**Longitudinal speed of sound, Young's modulus, mean nearest-neighbour distance and transverse speed of sound for a set of crystals of space group P-43m**

Each row gives the calculated longitudinal speed of sound, Young's modulus, mean nearest-neighbour distance and transverse speed of sound of one of 8 crystals of space group P-43m (PBEsol, VASP).

```
crystal,longitudinal speed of sound (km/s),Young's modulus (GPa),mean nearest-neighbour distance (Å),transverse speed of sound (km/s)
K4SnTe4,2.41,14.9,3.0548,1.3
Cd4Te3Se,3.30,38.8,2.7205,1.6
Mg3HgTe4,3.33,32.5,2.7913,1.6
Cu4I3Br,3.44,41.3,2.5050,1.6
In4BiP3,3.99,65.7,2.6131,2.1
Zn4Se3S,4.59,77.6,2.3790,2.4
Ti4Pt4SiGe3,5.14,177.6,2.5415,2.6
Li4Mg4BiAs3,4.87,78.5,2.7085,3.0
```

Where the Young's modulus is higher, the mean nearest-neighbour distance tends to be smaller. The trend fails for Li4Mg4BiAs3 against Cu4I3Br. With the higher Young's modulus (78.5 GPa against 41.3 GPa), Li4Mg4BiAs3 has the larger mean nearest-neighbour distance (2.7085 Å against 2.5050 Å). The mean nearest-neighbour distance is largest for K4SnTe4, at 3.0548 Å, and smallest for Zn4Se3S, at 2.3790 Å.